The values in the following table are the gap between filled and empty levels and substitution energy of 8 point defects in crystals that contain iodine. I obtained them from PBE calculations carried out in VASP 6.6.1.

| crystal | crystal structure | defect | gap between filled and empty levels (eV) | substitution energy (eV) |
|---|---|---|---|---|
| Cs2SnI4Br2 | I4/mmm | Cl-doped, cell of 36 atoms | 0.44 | −0.26 |
| MgCdPI | P3m1 | As-doped, −1% biaxial strain in the (0001) plane, cell of 36 atoms | 0.35 | 0.08 |
| CuI | wurtzite | Se-doped, cell of 36 atoms | 0.00 | 0.21 |
| Cs3La3Si2I4 | Cc | Ca-doped, cell of 24 atoms | 0.04 | 0.33 |
| Cs2SnI6 | Fm-3m | Ge-doped, cell of 36 atoms | 0.09 | 1.16 |
| LiI | NiAs type | S-doped, cell of 48 atoms | 0.00 | 1.95 |
| PbIF | – | Au-doped, sheet, cell of 24 atoms | 0.00 | 2.38 |
| RbI | CsCl type | Te-doped, cell of 32 atoms | 0.00 | 2.51 |

On the whole, the substitution energy is lower where the gap between filled and empty levels is larger. Ge-doped Cs2SnI6 has a larger gap between filled and empty levels than Se-doped CuI (0.09 eV against 0.00 eV), yet its substitution energy is higher: 1.16 eV against 0.21 eV. The defect energies are for neutral defects, with atoms exchanged with the pure elements.